**Values of Debye temperature and lattice parameter a in crystals of space group Pmm2 that contain selenium**

The table lists the Debye temperature and lattice parameter a of 12 crystals of space group Pmm2 that contain selenium, calculated with PET-MAD-S 1.6 in UPET.

```
crystal      elastic Debye temperature (K)  a (Å)
AlCuSeS                              337.1  3.752
GaCuSeS                              308.6  3.778
InCuSeS                              244.4  4.020
ScCuSeS                              212.5  4.039
TlCuSeS                              201.1  4.072
ZnCdHg2SeS3                          191.2  4.111
Mg3CdTe3Se                           189.5  4.502
Cd2Hg2SeS3                           165.0  4.233
CdHgSeS                              163.6  4.278
Mg2Cd4Te5Se                          162.3  4.561
MgHgTeSe                             147.4  4.476
Hg4SeS3                              145.2  4.240
```

On the whole, the Debye temperature falls as the lattice parameter a rises, though the trend admits exceptions. One departure from the trend concerns Mg3CdTe3Se and Hg4SeS3. The lattice parameter a is 4.502 Å for Mg3CdTe3Se and 4.240 Å for Hg4SeS3, while the Debye temperature is 189.5 K and 145.2 K respectively, so the Debye temperature of Mg3CdTe3Se is higher.